### Lattice parameter a and band gap of crystals of space group P-6m2 that contain nitrogen

This table holds lattice parameter a and band gap for 10 crystals of space group P-6m2 that contain nitrogen. The calculations used LDA as implemented in CP2K.

| crystal | a (Å) | band gap (eV) |
|---|---|---|
| In2B2AsN3 | 3.4818 | 0.00 |
| Ga6PN5 | 3.3198 | 0.25 |
| Al6PN5 | 3.2618 | 1.39 |
| Ga2BrN | 3.2568 | 0.45 |
| AlGa5N6 | 3.1767 | 1.55 |
| AlPN2 | 3.1182 | 0.00 |
| Mo2PN | 2.9814 | 0.00 |
| Mn2AsN | 2.7979 | 0.00 |
| B6PN5 | 2.6329 | 0.55 |
| AlB5N6 | 2.6158 | 3.48 |

The band gap follows no single direction down the group. The values are B6PN5 0.55 eV, Al6PN5 1.39 eV, Ga6PN5 0.25 eV. Knowing the lattice parameter a of a crystal here does not tell much about its band gap. B6PN5 and AlB5N6 have nearly the same lattice parameter a (2.6329 Å and 2.6158 Å). Their band gap differs clearly: 0.55 eV against 3.48 eV.